We ran PET-OMat-S calculations in UPET 0.3.1 for 10 crystals that contain manganese. The table shows the resulting elastic constant C13, bulk modulus and volume per atom.

| crystal | C13 (GPa) | bulk modulus (GPa) | volume per atom (Å³) |
|---|---|---|---|
| Mn6GeSnC2 (P4/mmm) | 35.57 | 109 | 11.434 |
| Mn2Fe2Ni (I4mm) | 110.13 | 125 | 11.484 |
| TiV3Mn8 (P-4m2) | 170.22 | 201 | 12.035 |
| MnNi5Pt6 (P4/mmm) | 177.98 | 223 | 13.256 |
| Mn3In2Co6Sb (P-3m1) | 85.92 | 155 | 13.364 |
| MnCrIr6Si8 (R3) | 68.56 | 136 | 13.578 |
| TaMn6Al3As3 (P-6m2) | 36.14 | 127 | 14.006 |
| Mn4GeS8 (F-43m) | 84.80 | 107 | 16.391 |
| Mn2CoCuSb2 (R3m) | 58.30 | 94 | 17.637 |
| MnAlSbS (R3m) | 26.27 | 48 | 25.848 |

On the whole, the elastic constant C13 is higher in crystals whose bulk modulus is higher. Compare TaMn6Al3As3 (bulk modulus 127 GPa, elastic constant C13 36.14 GPa) with Mn4GeS8 (bulk modulus 107 GPa, elastic constant C13 84.80 GPa). Here the crystal with the higher bulk modulus has the lower elastic constant C13. 3 crystals in the table contain antimony. Their mean bulk modulus is 99 GPa, compared with 147 GPa for the remaining ones.